This table gives the band gap and formation energy of 18 crystals that contain scandium. The figures were calculated, using PBEsol within Quantum ESPRESSO. Unlike the other columns, the mean atomic mass is fixed by the formula and was not computed.

| crystal | structure | mean atomic mass (u) | band gap (eV) | formation energy (eV/atom) |
|---|---|---|---|---|
| ScInBiN3 | I4mm | 68 | 0.00 | -0.28 |
| Sc4BiSb3 | Pm-3m | 94 | 0.00 | -0.92 |
| Sc4CuAu3 | Im-3m | 104 | 0.00 | -0.68 |
| Sc2Hf3PC4 | R3m | 70 | 0.00 | -0.90 |
| Sc2AgSnN4 | P-6m2 | 47 | 0.00 | -0.63 |
| ScCu | Cmcm | 54 | 0.00 | -0.25 |
| ScTe | P6_3/mmc | 86 | 0.00 | -1.23 |
| ScS | rock salt | 39 | 0.00 | -2.02 |
| Sc2GaInN4 | I4/mmm | 41 | 0.19 | -0.98 |
| ScInCd3O6 | R3m | 54 | 0.51 | -1.68 |
| Y2Sc3Al2InN8 | Pm | 37 | 0.67 | -1.47 |
| ScAlN2 | Fd-3m | 25 | 0.77 | -1.66 |
| Sc3InN4 | P-6m2 | 38 | 1.32 | -1.44 |
| Sc3Al2InN6 | Amm2 | 32 | 1.43 | -1.37 |
| Y3ScSi6N8O6 | Cm | 29 | 2.60 | -2.18 |
| Sc2ZrPbO6 | I-42m | 48 | 2.71 | -2.88 |
| ScAl6GaN8 | F-43m | 24 | 3.30 | -1.35 |
| La2YScO6 | P2_1/c | 51 | 4.22 | -3.58 |

The formation energy and the band gap tend to move in opposite directions: a higher formation energy mostly goes with a smaller band gap. Compare ScAl6GaN8 with ScS. The formation energy is -1.35 eV/atom for ScAl6GaN8 and -2.02 eV/atom for ScS, so ScAl6GaN8 has the higher formation energy, but its band gap is larger: 3.30 eV against 0.00 eV. Sc3Al2InN6 also departs from the pattern when set against ScInCd3O6: its formation energy is higher (-1.37 eV/atom against -1.68 eV/atom), yet its band gap is larger (1.43 eV against 0.51 eV). If we separate out the 4 crystals that contain oxygen, their mean formation energy comes to -2.58 eV/atom, compared with -1.08 eV/atom for the rest.